Point defects in crystals that contain arsenic: change in volume per atom and distance to the site's neighbours

Below are change in volume per atom and distance to the site's neighbours of 11 point defects in crystals that contain arsenic. We calculated them with VASP at the PBEsol level.

| crystal | crystal structure | defect | change in volume (%) | mean distance to neighbours (Å) |
|---|---|---|---|---|
| AlBAs2 | I2_12_12_1 | P-doped, cell of 32 atoms | −0.9 | 2.02 |
| Na3AsSe3 | P2_13 | Si-doped, cell of 28 atoms | 0.2 | 2.29 |
| SrMn2As2 | P-3m1 | Ge-doped, cell of 30 atoms | 0.2 | 2.41 |
| Al5As2P3 | R3m | Ga-doped, cell of 30 atoms | −0.1 | 2.41 |
| AlGa5As6 | Pm | Si-doped, cell of 24 atoms | 0.7 | 2.42 |
| Al4In4Sb3As5 | Cm | 12.5% Si | 0.0 | 2.49 |
| Al6InAs2P5 | Imm2 | 20% Ge | 2.2 | 2.51 |
| Ga2In4As3P3 | P3m1 | 16.7% Se | 2.3 | 2.58 |
| Ga3Sb2As | Imm2 | Ge-doped, cell of 30 atoms | 0.8 | 2.63 |
| AlGa2InAs4 | P3m1 | 12.5% Sn | 1.9 | 2.65 |
| GaIn2AsP2 | P3m1 | 25% Te | 8.9 | 2.76 |

- On the whole, the change in volume per atom is larger in crystals whose distance to the site's neighbours is larger.
- Ge-doped Ga3Sb2As breaks the pattern when set beside Al6InAs2P5 with 20% Ge. Its distance to the site's neighbours is larger (2.63 Å against 2.51 Å). Its change in volume per atom, however, is smaller (0.8 % against 2.2 %).
- Another exception is AlGa2InAs4 with 12.5% Sn compared with Ga2In4As3P3 with 16.7% Se. The larger distance to the site's neighbours belongs to AlGa2InAs4 with 12.5% Sn, with 2.65 Å versus 2.58 Å for Ga2In4As3P3 with 16.7% Se. The change in volume per atom of AlGa2InAs4 with 12.5% Sn is still smaller, at 1.9 % versus 2.3 % for Ga2In4As3P3 with 16.7% Se.
- Averaged over the 4 crystals that contain phosphorus, the change in volume per atom is 3.3 %. For the rest it is 0.4 %.
- GaIn2AsP2 with 25% Te has the largest change in volume per atom here (8.9 %). P-doped AlBAs2 has the smallest (−0.9 %).